Values of minimum direct gaps are given for 9 crystals that contain selenium. They were obtained from HSE06 calculations run in VASP 6.6.1. Crystal structures were relaxed beforehand with r2SCAN+D3(BJ). The mean atomic mass is not a calculated result. It follows from the chemical formula.

| crystal | minimum direct gap (eV) | mean atomic mass (u) |
|---|---|---|
| ScSb3Te2Se4 (Cm) | 1.26 | 98 |
| NbCuSe2O7 (Cmcm) | 1.31 | 39 |
| NbAgSe2O7 (Cmcm) | 2.78 | 43 |
| ScSbTe2Se (P2_1/m) | 1.56 | 100 |
| Hf2TiSe6 (P-3m1) | 0.87 | 98 |
| In2TeSe (P-6m2) | 0.70 | 109 |
| Sb2Te2Se (R3m) | 0.63 | 116 |
| NbAuSe2O7 (Cmcm) | 1.93 | 51 |
| GeSnSe3S (Pm) | 0.98 | 77 |

No crystal in the table exceeds NbAgSe2O7 in minimum direct gap (2.78 eV), and none falls below Sb2Te2Se (0.63 eV). A larger minimum direct gap mostly goes with a lower mean atomic mass in these crystals. A deviation: ScSbTe2Se has minimum direct gap 1.56 eV and mean atomic mass 100 u, while GeSnSe3S has minimum direct gap 0.98 eV and mean atomic mass 77 u. Although the minimum direct gap of ScSbTe2Se is larger, its mean atomic mass is higher.